## Minimum direct gap and effective electron mass of crystals that contain oxygen

We calculate the minimum direct gap and effective electron mass of 11 crystals that contain oxygen. We use vdW-DF-cx and run the calculations in SIESTA. The table below shows the results. The geometries are those relaxed with r2SCAN, not with the method used for the values. We list the mean atomic mass for comparison. It comes from the formula, not from the calculations.

```
crystal     structure  minimum direct gap (eV)  mean atomic mass (u)  electron mass (mₑ)
CdSnO3            R32                     0.61                    56                0.14
TlCu7O4          C2/m                     0.67                    59                0.21
La3Ti2N3O4      I-4m2                     1.03                    52                0.43
LaLu2YO6       P4/mmm                     1.15                    67                0.70
ZnSnO3            R32                     1.37                    46                0.19
BaCaTi2O6       Fm-3m                     1.81                    37                0.55
YGe3H3O6          R3m                     2.25                    31                0.85
LuGe3H3O6         R3m                     2.27                    38                0.88
SnSiO4             P2                     2.74                    35                0.64
BaCaZr2O6       Fm-3m                     3.15                    46                0.49
YAl3O6           C2/m                     4.67                    27                0.40
```

As a rule, a larger minimum direct gap comes with a lower mean atomic mass. The rule is a tendency, not a law. YGe3H3O6 has a minimum direct gap of 2.25 eV and a mean atomic mass of 31 u. BaCaZr2O6 has a larger minimum direct gap, 3.15 eV. Its mean atomic mass, 46 u, is nonetheless higher. This pair goes against the trend.